### Computed minimum direct gap and electron affinity across films with (11-20) faces that contain carbon

The table lists minimum direct gap and electron affinity for 11 films with (11-20) faces that contain carbon. All values were calculated with PBE in Quantum ESPRESSO 7.5.

```
crystal           crystal structure                    film  minimum direct gap (eV)  electron affinity (eV)
SnGeSiC(11-20)                 P3m1                   7.5 Å                     0.16                     4.4
SiC2(11-20)                    P3m1                   5.9 Å                     0.53                     4.7
SiC3(11-20)                     R3m                   5.7 Å                     0.55                     4.6
Ge3C(11-20)                     R3m                   3.7 Å                     0.70                     4.1
GeSn3C2(11-20)                 P3m1                   3.8 Å                     0.73                     4.1
Al4TeSeC2(11-20)                  –  7 Å, Se at the surface                     0.96                     4.0
Sc2CS(11-20)                   P3m1                   5.7 Å                     1.01                     2.5
ZrSiC2(11-20)                P6_3mc                   8.3 Å                     1.04                     2.7
HfTiSi2C4(11-20)               P3m1                   8.1 Å                     1.04                     3.1
In2CS(11-20)                    R3m                   3.8 Å                     1.50                     4.2
CaCN2(11-20)                   R-3m                   3.7 Å                     3.47                     2.0
```

Of all the crystals here, CaCN2(11-20) has the largest minimum direct gap. Its value is 3.47 eV. The smallest minimum direct gap is that of SnGeSiC(11-20), 0.16 eV. There is a tendency here. Crystals with a larger electron affinity mostly show a smaller minimum direct gap. Not every crystal fits. In2CS(11-20) has a larger electron affinity than Al4TeSeC2(11-20) (4.2 eV against 4.0 eV), but a larger minimum direct gap (1.50 eV against 0.96 eV).